Listed below are 8 crystals that contain cadmium with their elastic constant C11 and Young's modulus. All values were calculated with HSE06 in VASP.

| crystal | structure | C11 (GPa) | Young's modulus (GPa) |
|---|---|---|---|
| CdGeP2 | I-42d | 114.3 | 102.1 |
| CdSiP2 | I-42d | 129.2 | 111.6 |
| MgCdS2 | P-4m2 | 93.2 | 53.6 |
| InCdPS | R3m | 108.5 | 71.9 |
| Cd2TeS | I-42d | 61.4 | 44.4 |
| In2CdSiAs4 | I-42m | 91.2 | 83.4 |
| AlCdPS | R3m | 122.8 | 87.8 |
| CdSiAs2 | I-42d | 107.0 | 92.1 |

- The highest Young's modulus in the table is found for CdSiP2 (111.6 GPa), and the lowest for Cd2TeS (44.4 GPa).
- Where the Young's modulus is higher, the elastic constant C11 is mostly higher too.
- This does not hold for CdGeP2 and AlCdPS. The Young's modulus of CdGeP2 is higher (102.1 GPa against 87.8 GPa), but its elastic constant C11 is lower, at 114.3 GPa against 122.8 GPa.
- The 4 crystals that contain sulfur have a mean Young's modulus of 64.4 GPa, and the others one of 97.3 GPa.